For 16 films with (001) faces I calculated the surface energy and density of states near the Fermi level with r2SCAN, using the unnamed plane-wave code, and collected the results below.

```
crystal	crystal structure	film	surface energy (J/m²)	DOS within 0.2 eV of the Fermi level (states/eV per atom)
WMoC(001)	P2_12_12	18.1 Å	3.34	0.55
HfVN2(001)	Pmmn	15.3 Å	2.56	0.47
TiSiGe(001)	C2/c	6.5 Å	1.83	0.89
NiPdSi2(001)	P2_1/m	11.8 Å	1.81	0.38
Cu(001)	fcc	19.6 Å	1.76	0.31
HfN(001)	rock salt	4.5 Å	1.68	0.42
PtSi(001)	Pnma	5.9 Å	1.58	0.50
TiN(001)	rock salt	14.7 Å	1.53	0.45
NbC(001)	rock salt	9.0 Å	1.53	0.37
Ni3Sn2(001)	Pnma	12.3 Å	1.28	0.60
NiPdGe(001)	P4/nmm	12.4 Å	1.18	0.20
GaPt(001)	P2_13	7.5 Å	1.12	0.29
NiSi(001)	P2_13	9.0 Å	0.90	0.28
Sr2VO4(001)	I4/mmm	18.8 Å	0.73	0.31
Te(001)	Pm-3m	6.4 Å	0.26	0.74
CsSeO4(001)	I4_1/amd	14.6 Å	0.13	1.37
```

Of all the crystals here, CsSeO4(001) has the lowest surface energy, 0.13 J/m², and WMoC(001) the highest, 3.34 J/m². Sorting by density of states near the Fermi level tells little about surface energy. The two look unrelated in this set.